This memo reports maximum zone-centre phonon frequency without LO shift and bulk modulus for 13 crystals of space group P-3m1. All values come from PET-OMat-S calculations in UPET 0.3.1.

<table>
<tr><th>crystal</th><th>max. phonon at Γ, no LO shift (cm⁻¹)</th><th>bulk modulus (GPa)</th></tr>
<tr><td>TaMo3N4</td><td>590.2</td><td>349.27</td></tr>
<tr><td>Fe2N3</td><td>1255.7</td><td>292.25</td></tr>
<tr><td>W2MoO9</td><td>981.2</td><td>209.82</td></tr>
<tr><td>FeCoNi2</td><td>286.1</td><td>174.05</td></tr>
<tr><td>VCo2Si6</td><td>396.1</td><td>143.93</td></tr>
<tr><td>Co2CuAuSn2</td><td>211.5</td><td>131.38</td></tr>
<tr><td>Al6Ni2Ru</td><td>306.8</td><td>113.04</td></tr>
<tr><td>Ni2TeSe</td><td>223.5</td><td>101.41</td></tr>
<tr><td>NiPdBi2</td><td>197.6</td><td>87.58</td></tr>
<tr><td>InCu2Ag</td><td>194.2</td><td>83.16</td></tr>
<tr><td>GeSn2Te2Se</td><td>149.0</td><td>42.60</td></tr>
<tr><td>NaLi2LaSb2</td><td>334.7</td><td>37.69</td></tr>
<tr><td>SrCa2As2</td><td>207.2</td><td>36.06</td></tr>
</table>

The bulk modulus ranges from 36.06 GPa for SrCa2As2 up to 349.27 GPa for TaMo3N4. A higher maximum zone-centre phonon frequency without LO shift usually goes with a higher bulk modulus in this set. NaLi2LaSb2 and Co2CuAuSn2 go the other way. NaLi2LaSb2 has the higher maximum zone-centre phonon frequency without LO shift, 334.7 cm⁻¹ against 211.5 cm⁻¹, and still its bulk modulus is lower, 37.69 GPa against 131.38 GPa. The pair of SrCa2As2 and InCu2Ag likewise runs against the trend. Although SrCa2As2 has a higher maximum zone-centre phonon frequency without LO shift (207.2 cm⁻¹, against 194.2 cm⁻¹), its bulk modulus is lower, at 36.06 GPa compared with 83.16 GPa for InCu2Ag.